### Calculated volume per atom and net spin moment per atom for crystals that contain phosphorus

The values in the table are computed ones: the volume per atom and net spin moment per atom of 9 crystals that contain phosphorus, from PBE+U runs in VASP. We list the mean atomic mass as well, but it is fixed by the formula and not computed in these runs.

```
crystal     structure  volume per atom (Å³)  mean atomic mass (u)  net moment per atom (μB)
NaCrP2O7         P2_1                  12.3                    23                     0.273
Mn3FeP4O16         Pm                  12.1                    25                     0.042
K2FeP2O7      P-42_1m                  15.8                    26                     0.000
Mn2P2O7          C2/m                  11.9                    26                     0.000
NbMn3P4O16         Pm                  13.1                    27                     0.583
Mn2CoPO7           Cm                  11.7                    28                     0.000
CsNiP3O9        P-6c2                  14.7                    31                     0.143
Sr2FeP2O8        C2/m                  15.0                    32                     0.000
Gd2Fe7P4       Pmn2_1                  13.6                    64                     1.320
```

The mean atomic mass does not follow the net spin moment per atom in any clear way across these crystals.